**Gap between filled and empty levels and maximum shift of a host atom of point defects in crystals that contain sulfur**

Below are the gap between filled and empty levels and maximum shift of a host atom of 10 point defects in crystals that contain sulfur. Each value comes from a GFN1-xTB calculation carried out in tblite.

| crystal | crystal structure | defect | gap between filled and empty levels (eV) | max. shift of a host atom (Å) |
|---|---|---|---|---|
| W2SeS3 | P3m1 | Se-on-S antisite (site 2 of 3), cell of 24 atoms | 1.52 | 0.020 |
| WSeS | P-3m1 | Se-on-S antisite, cell of 24 atoms | 1.39 | 0.022 |
| WMoS4 | P-3m1 | Mo-on-W antisite, cell of 48 atoms | 0.78 | 0.027 |
| W3MoS8 | P-6m2 | W vacancy (site 1 of 2), cell of 47 atoms | 0.00 | 0.102 |
| WMoSe2S2 | P3m1 | S vacancy (site 1 of 4), cell of 35 atoms | 0.50 | 0.175 |
| MoSeS | P6_3mc | S interstitial, cell of 25 atoms | 0.70 | 0.694 |
| Pt4Se7S | – | Pt vacancy (site 3 of 3), sheet, cell of 23 atoms | 0.51 | 0.780 |
| Mo2SeS3 | P3m1 | Se interstitial, cell of 25 atoms | 0.41 | 0.911 |
| MoS2 | P6_3/mmc | Li interstitial, cell of 25 atoms | 0.00 | 0.976 |
| PtS | P4_2/mmc | Pt interstitial, +1.5% biaxial strain in the (001) plane, cell of 33 atoms | 0.00 | 1.269 |

Crystals with a larger gap between filled and empty levels tend to have a smaller maximum shift of a host atom. Not every pair fits, however. Compared with the W vacancy in W3MoS8, the Pt vacancy in Pt4Se7S has the larger gap between filled and empty levels, 0.51 eV against 0.00 eV, and still its maximum shift of a host atom of 0.780 Å is larger than the 0.102 Å of the W vacancy in W3MoS8.